Volume per atom and density of crystals that contain iridium

Below are 8 crystals that contain iridium with their volume per atom and density, all computed with PBE using CP2K.

```json
[
  {"crystal": "IrWO4 (Pmmm)", "volume per atom (Å³)": 11.17, "density (g/cm³)": 10.903},
  {"crystal": "LiGaIr4O8 (F-43m)", "volume per atom (Å³)": 11.84, "density (g/cm³)": 9.752},
  {"crystal": "Sr2TiIrO6 (P4/mbm)", "volume per atom (Å³)": 12.41, "density (g/cm³)": 6.841},
  {"crystal": "Al8Ni2Cu4IrRu (Immm)", "volume per atom (Å³)": 13.11, "density (g/cm³)": 6.973},
  {"crystal": "Cu2Ir (CdI2 type)", "volume per atom (Å³)": 13.14, "density (g/cm³)": 13.455},
  {"crystal": "CoIrRuSi6 (Imm2)", "volume per atom (Å³)": 14.32, "density (g/cm³)": 6.709},
  {"crystal": "PtIr (WC type)", "volume per atom (Å³)": 15.11, "density (g/cm³)": 21.277},
  {"crystal": "Al9AgIrRu (P4mm)", "volume per atom (Å³)": 15.23, "density (g/cm³)": 5.849}
]
```

No crystal in the table exceeds Al9AgIrRu in volume per atom (15.23 Å³), and none falls below IrWO4 (11.17 Å³). The table shows no clear relation between density and volume per atom.

To obtain the density in g/cm³, divide the mean atomic mass in u by the volume per atom in Å³ and multiply by 1.6605. Mean volume per atom: 11.81 Å³ for the 3 crystals that contain oxygen, 14.18 Å³ for the remaining ones. Compared with measurement, PBE volumes are usually a little too large and PBE densities a little too low. Calculations of this kind do not show whether all of these crystals can be made. Some exist only on paper.